Young's modulus, mean nearest-neighbour distance and transverse speed of sound of crystals of space group Pm-3m

Here you will find 15 crystals of space group Pm-3m, each with its Young's modulus, mean nearest-neighbour distance and transverse speed of sound. None of these values are measured. They come from MACE-MPA-0 calculations run in MACE 0.3.16.

```
crystal   Young's modulus (GPa)  mean nearest-neighbour distance (Å)  transverse speed of sound (km/s)
Ni3PbC                    114.2                                 2.14                             1.971
ZrV3N4                    240.3                                 2.13                             3.755
Ti3NbC4                   490.2                                 2.19                             5.994
Li3InB                     41.2                                 2.35                             2.342
In4CN3                    236.4                                 2.35                             3.373
HfNb3N4                   197.9                                 2.24                             2.734
ScAl3N4                   368.2                                 2.11                             6.137
TaO                       247.2                                 2.12                             2.706
LiNi3C                    173.6                                 2.03                             3.271
Na4ClF3                    47.8                                 2.55                             2.847
LuSc3S4                   143.0                                 2.63                             3.362
Ce3ZrO8                   173.4                                 2.29                             3.077
MgPb3S4                    65.9                                 2.94                             2.009
AlIn3Se4                   46.1                                 2.92                             1.779
Li8Se3S                    65.0                                 2.55                             3.302
```

The mean nearest-neighbour distance and the Young's modulus mostly move in opposite directions: a larger mean nearest-neighbour distance usually comes with a lower Young's modulus. Ti3NbC4 and LiNi3C are an example where the tendency fails: the mean nearest-neighbour distance of Ti3NbC4 is larger (2.19 Å against 2.03 Å), and still its Young's modulus, 490.2 GPa, is higher than the 173.6 GPa found for LiNi3C. Of the crystals listed, MgPb3S4 has the largest mean nearest-neighbour distance (2.94 Å) and LiNi3C the smallest (2.03 Å).